The table below lists minimum direct gap, mean nearest-neighbour distance and density for 17 crystals of two elements, all calculated with LDA+SOC in VASP 6.6.1.

<table>
<tr><th>crystal</th><th>minimum direct gap (eV)</th><th>mean nearest-neighbour distance (Å)</th><th>density (g/cm³)</th></tr>
<tr><td>AlP (zinc blende)</td><td>3.2</td><td>2.357</td><td>2.39</td></tr>
<tr><td>GeS2 (P4_2/nmc)</td><td>1.1</td><td>2.231</td><td>3.65</td></tr>
<tr><td>HfS2 (CdI2 type)</td><td>1.5</td><td>2.511</td><td>6.49</td></tr>
<tr><td>CaSe (rock salt)</td><td>2.6</td><td>2.902</td><td>4.05</td></tr>
<tr><td>SnS2 (P4_2/nmc)</td><td>0.7</td><td>2.410</td><td>4.22</td></tr>
<tr><td>GaP (zinc blende)</td><td>1.9</td><td>2.337</td><td>4.26</td></tr>
<tr><td>SiSn (P6_3mc)</td><td>0.2</td><td>2.585</td><td>4.57</td></tr>
<tr><td>Li2S (antifluorite)</td><td>4.3</td><td>2.421</td><td>1.75</td></tr>
<tr><td>BaSe (rock salt)</td><td>1.7</td><td>3.244</td><td>5.26</td></tr>
<tr><td>SnTe (R3m)</td><td>0.2</td><td>3.119</td><td>6.70</td></tr>
<tr><td>MgSe (rock salt)</td><td>2.5</td><td>2.699</td><td>4.36</td></tr>
<tr><td>Li2Te (antifluorite)</td><td>3.0</td><td>2.760</td><td>3.63</td></tr>
<tr><td>MgTe (NiAs type)</td><td>1.8</td><td>2.930</td><td>5.02</td></tr>
<tr><td>CdSe (zinc blende)</td><td>0.3</td><td>2.610</td><td>5.81</td></tr>
<tr><td>SiS2 (P4_2/nmc)</td><td>1.7</td><td>2.145</td><td>2.58</td></tr>
<tr><td>ZnTe (zinc blende)</td><td>1.0</td><td>2.603</td><td>5.90</td></tr>
<tr><td>SiC (P6_3mc)</td><td>3.1</td><td>1.878</td><td>3.26</td></tr>
</table>

On the whole, a crystal with a higher density usually has a smaller minimum direct gap. The tendency does not hold for HfS2 compared with SiSn. Although the density of HfS2 is higher, at 6.49 g/cm³ against 4.57 g/cm³, its minimum direct gap of 1.5 eV is larger than the 0.2 eV of SiSn. Look at SiS2 1.7 eV, GeS2 1.1 eV, SnS2 0.7 eV: a single element moves down its group, and the minimum direct gap goes down every time.